PET-OMat-S calculations in UPET supply the maximum zone-centre phonon frequency without LO shift and volume per atom for the 13 crystals that contain calcium of this table.

| crystal | structure | max. phonon at Γ, no LO shift (cm⁻¹) | volume per atom (Å³) |
|---|---|---|---|
| CaIr2As2 | I4/mmm | 250.8 | 19.46 |
| BaCaMg4Sb4 | P2/m | 256.1 | 31.09 |
| Ca3PCl3 | Pm-3m | 261.7 | 26.62 |
| CaMg2AsP | P3m1 | 298.3 | 22.76 |
| BaCa7Zn4S12 | Pm | 338.6 | 22.32 |
| CaSi | Cmcm | 377.5 | 23.79 |
| CaHfNi4Si4 | C2/m | 444.1 | 14.35 |
| CaPt4O8 | R-3m | 536.2 | 15.02 |
| Ca2ZrPtO6 | C2/m | 684.0 | 12.39 |
| Ca2Hf2S3O3 | Fmm2 | 709.6 | 17.89 |
| CaSc2GeO6 | Fm-3m | 754.3 | 13.64 |
| Ca2VSnO6 | P4/mmm | 800.1 | 12.52 |
| CaNbCrPbO6 | F-43m | 827.4 | 12.70 |

As a rule, the maximum zone-centre phonon frequency without LO shift is lower where the volume per atom is larger, with some exceptions. Compared with CaIr2As2, CaSi has the larger volume per atom (23.79 Å³ against 19.46 Å³) and still the higher maximum zone-centre phonon frequency without LO shift (377.5 cm⁻¹ against 250.8 cm⁻¹).